## Calculated maximum shift of a host atom and defect formation energy for point defects in crystals that contain oxygen

Here we look at 9 point defects in crystals that contain oxygen. The table shows their maximum shift of a host atom and defect formation energy. We calculated these values with PBEsol, using Quantum ESPRESSO 7.5.

```
crystal    crystal structure                                               defect  max. shift of a host atom (Å)  defect formation energy (eV)
MgZnO2                  P3m1           Mg vacancy (site 3 of 3), cell of 47 atoms                          0.256                           8.3
TiSnPb2O6               I4mm                    Sn interstitial, cell of 31 atoms                          0.987                           7.1
Hf3TiO8                P-43m            O vacancy (4-fold site), cell of 23 atoms                          0.138                           5.9
MgZn3O4                 P3m1            O vacancy (site 3 of 4), cell of 31 atoms                          0.294                           5.3
BaSrTi2O6               P4mm            O vacancy (site 4 of 4), cell of 29 atoms                          0.175                           5.3
FeOF                  Pmn2_1                         Fe vacancy, cell of 23 atoms                          0.230                           4.4
TiGeO4                  Cmmm  O vacancy (next to 2 Ge and 1 Ti), cell of 23 atoms                          0.137                           4.3
TiO2                   Fd-3m                          O vacancy, cell of 23 atoms                          0.149                           1.7
LiNbO3                   R3c                    Li interstitial, cell of 41 atoms                          0.432                          -0.7
```

The maximum shift of a host atom is largest for the Sn interstitial in TiSnPb2O6. Its value is 0.987 Å. The maximum shift of a host atom is smallest for the O vacancy in TiGeO4. Its value is 0.137 Å. We looked for a connection between the maximum shift of a host atom and the defect formation energy. In this table, none is clearly visible. The defect energies are for atoms exchanged with the pure elements. All of the defects are neutral.